The table below gives the effective electron mass and band gap of 8 crystals of three elements, calculated with PBEsol in CP2K. The geometries used here are not relaxed with the same method as the properties. They come from an earlier relaxation with PBE+D3(BJ). Of the quantities tabulated, only the mean atomic mass is obtained from the formula rather than calculated.

| crystal | structure | mean atomic mass (u) | electron mass (mₑ) | band gap (eV) |
|---|---|---|---|---|
| PtSnS4 | C2/m | 73.67 | 0.91 | 0.7 |
| TaBiC2 | R3m | 103.49 | 0.58 | 0.7 |
| NbGaO4 | P2/m | 37.77 | 0.54 | 2.4 |
| WSeS | P-3m1 | 98.29 | 0.49 | 0.7 |
| WSeS | R3m | 98.29 | 0.47 | 0.8 |
| MgHfO3 | P4mm | 50.16 | 0.40 | 2.0 |
| Sn5Se2S8 | P-3m1 | 67.20 | 0.34 | 0.7 |
| MgSnO3 | P4mm | 38.20 | 0.20 | 1.3 |

There is a general tendency for the band gap to be smaller where the mean atomic mass is higher, although the pattern is not strict. One departure from the trend involves WSeS (R3m) and Sn5Se2S8. The mean atomic mass is 98.29 u for WSeS (R3m) and 67.20 u for Sn5Se2S8, whereas the band gap is 0.8 eV and 0.7 eV respectively, so the band gap of WSeS (R3m) is larger despite its higher mean atomic mass. A mean band gap of 1.9 eV is found for the 3 crystals that contain oxygen, and one of 0.7 eV for those that do not. Comparing NbGaO4 with MgSnO3 shows that similar mean atomic masses (37.77 u, 38.20 u) can coexist with quite different band gaps (2.4 eV, 1.3 eV).